Here we list minimum direct gaps for 11 crystals that contain oxygen. The calculations used WC and were run in GPAW. The structures used here come from an earlier relaxation with r2SCAN. Mean atomic mass comes from the chemical formula, not from the calculations.

| crystal | structure | mean atomic mass (u) | minimum direct gap (eV) |
|---|---|---|---|
| Lu4Ti3O12 | R-3 | 54.50 | 2.690 |
| Hf2SiGeO8 | I-4 | 48.81 | 4.671 |
| WSiSn2O8 | R3m | 48.11 | 2.207 |
| SrCaZr2O6 | I-42m | 40.61 | 3.744 |
| Si2GeSnO8 | P3 | 31.29 | 3.540 |
| MgGeO3 | Pnma | 28.99 | 3.180 |
| TiO2 | Pbca | 26.62 | 2.263 |
| V2O5 | Pmmn | 25.98 | 1.965 |
| MgTiO3 | P4mm | 24.03 | 3.166 |
| LiScO2 | I4_1/amd | 20.97 | 3.886 |
| MgSO4 | Cmcm | 20.06 | 5.965 |

MgSO4 has the largest minimum direct gap in the table, 5.965 eV. V2O5 has the smallest minimum direct gap, 1.965 eV. In this table, the mean atomic mass says little about the minimum direct gap. A similar mean atomic mass does not mean a similar minimum direct gap. Hf2SiGeO8 and WSiSn2O8 have 48.81 u and 48.11 u, but 4.671 eV and 2.207 eV.